Here we list density, volume per atom and minimum direct gap for 8 crystals that contain calcium. The calculations used PBE+SOC and were run in SIESTA. The column for mean atomic mass is taken from the formula. No calculation was needed for it.

| crystal | structure | density (g/cm³) | volume per atom (Å³) | mean atomic mass (u) | minimum direct gap (eV) |
|---|---|---|---|---|---|
| CaHgAsI | Pmm2 | 4.593 | 39.99 | 110.62 | 1.590 |
| CaMgAsI | Pmm2 | 2.928 | 37.74 | 66.55 | 1.375 |
| CsCaF3 | cubic perovskite | 4.068 | 18.77 | 46.00 | 7.017 |
| CaCdAsI | Pmm2 | 3.718 | 39.57 | 88.58 | 1.410 |
| CaZnAsI | Pmm2 | 3.539 | 36.05 | 76.82 | 1.514 |
| CaS | rock salt | 2.562 | 23.37 | 36.07 | 3.178 |
| CaSe | rock salt | 3.721 | 26.56 | 59.52 | 3.093 |
| CaTe | rock salt | 4.233 | 32.89 | 83.84 | 2.627 |

In most cases, the volume per atom is smaller where the minimum direct gap is larger. This is a tendency, not a rule. Compare CaHgAsI and CaMgAsI. CaHgAsI has the larger minimum direct gap, 1.590 eV against 1.375 eV. But its volume per atom is larger, 39.99 Å³ against 37.74 Å³.